## Lattice parameter a and c-axis lattice thermal conductivity at 300 K for a set of crystals of space group I-4

Using PET-OMat-S in UPET 0.3.1, we obtained the lattice parameter a and c-axis lattice thermal conductivity at 300 K of 14 crystals of space group I-4. The table shows them.

| crystal | a (Å) | c-axis lattice thermal conductivity at 300 K (W/(m K)) |
|---|---|---|
| Cu2ZnSnS4 | 5.47 | 8 |
| GaCuHg2S4 | 5.71 | 1 |
| Sc2AlGaN4 | 4.71 | 35 |
| LiSiBO4 | 4.44 | 21 |
| LiZnPS4 | 5.84 | 5 |
| Al2CdSe4 | 5.88 | 4 |
| LiCdPS4 | 6.07 | 2 |
| BPO4 | 4.44 | 42 |
| GaCuHg2Te4 | 6.40 | 1 |
| Al2HgS4 | 5.64 | 3 |
| Cd2GeSnAs4 | 6.15 | 5 |
| Hg2GeSnAs4 | 6.15 | 1 |
| ZnCu2PbSe4 | 5.83 | 3 |
| Al2GaInN4 | 4.61 | 46 |

For the 4 crystals that contain mercury, the c-axis lattice thermal conductivity at 300 K averages 2 W/(m K). The remaining crystals average 17 W/(m K). In most cases, a larger lattice parameter a goes with a lower c-axis lattice thermal conductivity at 300 K. Cd2GeSnAs4 and GaCuHg2S4 go against this trend. The lattice parameter a of Cd2GeSnAs4 is larger (6.15 Å against 5.71 Å). Yet its c-axis lattice thermal conductivity at 300 K is higher: 5 W/(m K) against 1 W/(m K).

The results do not establish that all these crystals can be prepared. A number of them are known only in theory.